### Effective hole mass and effective electron mass computed for crystals of space group P3m1

For 7 crystals of space group P3m1, effective hole mass and effective electron mass were calculated with PBE+D3 using CP2K 2026.2. The results are given below. Atomic positions and cell parameters were taken from a preceding PBE relaxation.

| crystal | hole mass (mₑ) | electron mass (mₑ) |
|---|---|---|
| InAlN2 | 0.50 | 0.125 |
| AlGa3In2N6 | 0.40 | 0.104 |
| Si5SnC6 | 0.62 | 0.425 |
| MgZnHgTe3 | 0.10 | 0.040 |
| SiSnC2 | 0.56 | 0.443 |
| ZnHgPbTe3 | 0.24 | 0.125 |
| ZnHgSnTe3 | 0.23 | 0.124 |

On the whole, effective hole mass follows effective electron mass. Entries with a larger effective electron mass mostly show a larger effective hole mass. The tendency does not hold for SiSnC2 compared with Si5SnC6. Although the effective electron mass of SiSnC2 is larger (0.443 mₑ against 0.425 mₑ), its effective hole mass, 0.56 mₑ, is smaller than the 0.62 mₑ of Si5SnC6. Effective electron mass ranges from 0.040 mₑ for MgZnHgTe3 to 0.443 mₑ for SiSnC2.